What follows is a table of band gap, effective hole mass and effective electron mass for 11 crystals of three elements, computed with PBE+rVV10L in VASP. Before these calculations, the structures were relaxed with PBE+D3(BJ), which is a different method from the one used for the values here. The mean atomic mass is not a result of the calculations. It follows directly from the formula.

```
crystal   structure  band gap (eV)  hole mass (mₑ)  mean atomic mass (u)  electron mass (mₑ)
WSeS            R3m            0.8             0.7                  98.3                 0.5
GaInS2        P-6m2            1.0             0.3                  62.2                 0.2
LiPO2          P3m1            1.5             0.5                  17.5                 1.2
GaTlS2        P-6m2            0.3             0.2                  84.6                 0.1
ZnSnO2       P2_1/m            0.9             1.4                  54.0                 0.4
Ga4TeSe3       P3m1            0.4             0.1                  80.4                 0.1
LiAsO2         P3m1            1.8             0.4                  28.5                 1.1
AsPO4          Pnma            4.6             3.1                  28.3                 1.2
HfPtS4         P2/m            0.7             0.6                  83.6                 0.5
Ga3InSe4       P3m1            0.5             0.2                  80.0                 0.1
Al4Se3S        P3m1            1.1             0.5                  47.1                 0.5
```

AsPO4 has the largest effective hole mass in the table, at 3.1 mₑ. The smallest effective hole mass belongs to Ga4TeSe3, at 0.1 mₑ. As a rough guide, the crystals whose effective electron mass is larger are mostly also the ones whose effective hole mass is larger. The tendency does not hold for LiAsO2 and ZnSnO2. Although LiAsO2 has a larger effective electron mass (1.1 mₑ against 0.4 mₑ), its effective hole mass (0.4 mₑ) is smaller than that of ZnSnO2 (1.4 mₑ). Likewise, LiPO2 has a larger effective electron mass than WSeS (1.2 mₑ and 0.5 mₑ), but the effective hole mass of LiPO2 is smaller than that of WSeS, with 0.5 mₑ against 0.7 mₑ. If you separate out the 4 crystals that contain oxygen, their mean effective hole mass is 1.4 mₑ, compared with 0.4 mₑ for the rest.